Progress table: ionisation energy and electron affinity of films that contain germanium

So far I have finished 10 films that contain germanium. The table shows their ionisation energy and electron affinity, all calculated with PBE in SIESTA 5.4.2. The crystal structures used here had already been relaxed with PBEsol before I ran these calculations.

```
crystal             crystal structure    film  ionisation energy (eV)  electron affinity (eV)
ZrGeO4(010)                      Cmmm  16.7 Å                     7.0                   6.119
SiGeO4(100)                   P-42_1m   8.6 Å                     8.3                   5.379
GeSb2Te2Se2(10-11)               R-3m  11.0 Å                     4.4                   4.284
LaCuGe(11-20)                P6_3/mmc   4.3 Å                     3.2                   3.148
MgTiAu2Ge2(11-20)                 R3m   6.4 Å                     4.3                   4.232
Al2Ga2GeO8(001)                  C2/m  15.2 Å                     6.7                   5.227
Si3Ge2C(100)                     Imm2   9.0 Å                     4.7                   4.699
GeSnO4(100)                    Pmn2_1   4.6 Å                     6.6                   6.468
MgGeO3(001)                      C2/c  10.2 Å                     6.2                   3.553
GeO2(001)                      rutile   8.7 Å                     6.8                   6.372
```

Of the crystals in the table, GeSnO4(100) has the largest electron affinity (6.468 eV) and LaCuGe(11-20) the smallest electron affinity (3.148 eV). On the whole, a higher ionisation energy is mostly found in the crystals whose electron affinity is larger. I note an exception in GeSnO4(100) compared with SiGeO4(100): its electron affinity is larger (6.468 eV versus 5.379 eV), while its ionisation energy is lower (6.6 eV versus 8.3 eV).